Table of band gap, electron affinity and ionisation energy: films with (110) faces

This table holds the band gap, electron affinity and ionisation energy of 6 films with (110) faces. All values were computed in Quantum ESPRESSO at the PBEsol level.

```
crystal         crystal structure                     film  band gap (eV)  electron affinity (eV)  ionisation energy (eV)
Si(110)                   diamond         11.5 Å, H-capped            0.9                    3.80                    4.65
Si3Sn(110)                   C2/m         11.6 Å, H-capped            1.1                    3.71                    4.78
CsCl(110)               CsCl type                    5.7 Å            4.5                    1.02                    5.50
SrPbF4(110)                     –   8 Å, Pb at the surface            4.4                    1.78                    6.18
ScAl2InN4(110)               Imma                    4.3 Å            1.2                    3.14                    4.32
Ba3Pb2S5(110)                   –  11 Å, Pb at the surface            0.6                    4.63                    5.25
```

Here the ranking by band gap turns the ranking by electron affinity around completely, with no crystal out of place. The largest band gap in the set belongs to CsCl(110) at 4.5 eV, the smallest to Ba3Pb2S5(110) at 0.6 eV.